## The maximum atomic spin moment and mean nearest-neighbour distance of films that contain manganese

This table collects the maximum atomic spin moment and mean nearest-neighbour distance of 9 films that contain manganese. Each value was calculated in VASP with LDA.

```
crystal	crystal structure	film	max. spin moment of an atom (μB)	mean nearest-neighbour distance (Å)
MnNi2Cu(001)	–	8 Å, Mn at the surface	3.071	2.378
MnZn2Ni(110)	P4/mmm	3.7 Å	3.001	2.422
MnAl2Ni(110)	P4/mmm	3.9 Å	2.170	2.425
MnNi2Sb(110)	Heusler	4.2 Å	3.504	2.443
MnSe(001)	–	10 Å, Mn at the surface	3.742	2.482
MnRh(110)	CsCl type	8.4 Å	3.460	2.495
MnZnSe2(001)	–	10 Å, Zn at the surface	3.661	2.546
MnTe(11-20)	NiAs type	8.1 Å	2.691	2.560
MnSiSb2(11-20)	P3m1	4.0 Å	3.353	2.634
```

Here the maximum atomic spin moment varies without clear regard to the mean nearest-neighbour distance.